Using SIESTA at the PBE level, we have calculated the effective electron masses of 16 crystals that contain zinc. The results are collected in the table below. The crystal structures had previously been relaxed with PBEsol. The column for mean atomic mass is taken from the formula and is not a result of the calculations.

<table>
<tr><th>crystal</th><th>mean atomic mass (u)</th><th>electron mass (mₑ)</th></tr>
<tr><td>NaScZn4N4 (P2/m)</td><td>38.5</td><td>0.15</td></tr>
<tr><td>MgZnSiO4 (I2_12_12_1)</td><td>26.0</td><td>0.37</td></tr>
<tr><td>ZnIn2S4 (spinel)</td><td>60.5</td><td>0.13</td></tr>
<tr><td>Zn3Pb2SeS4 (R3m)</td><td>81.8</td><td>0.87</td></tr>
<tr><td>MgZnIn4O8 (F-43m)</td><td>48.4</td><td>0.21</td></tr>
<tr><td>Zn3CdHgS5 (R3m)</td><td>66.9</td><td>0.14</td></tr>
<tr><td>ZnSnO3 (R32)</td><td>46.4</td><td>0.19</td></tr>
<tr><td>ScZnInO4 (R3m)</td><td>41.3</td><td>0.27</td></tr>
<tr><td>NbZn2BiN4 (Pm)</td><td>61.1</td><td>0.63</td></tr>
<tr><td>ZnCdSb2O7 (Imma)</td><td>48.5</td><td>0.18</td></tr>
<tr><td>MgZnCd2O4 (P3m1)</td><td>47.3</td><td>0.12</td></tr>
<tr><td>ZnS (P3m1)</td><td>48.7</td><td>0.18</td></tr>
<tr><td>Mg2Zn2Te3S (Pm)</td><td>74.3</td><td>0.15</td></tr>
<tr><td>Zn3AlGaO6 (R3m)</td><td>35.3</td><td>0.24</td></tr>
<tr><td>ZnCdGePbO6 (R3)</td><td>55.4</td><td>0.14</td></tr>
<tr><td>ZnS (P6_3mc)</td><td>48.7</td><td>0.18</td></tr>
</table>

Across the table, the effective electron mass spans from 0.12 mₑ in MgZnCd2O4 up to 0.87 mₑ in Zn3Pb2SeS4. The data provide no clear evidence of a correlation between the effective electron mass and the mean atomic mass.

Whether all of these crystals can actually be prepared is not addressed by calculations of this type, and several exist only in theory.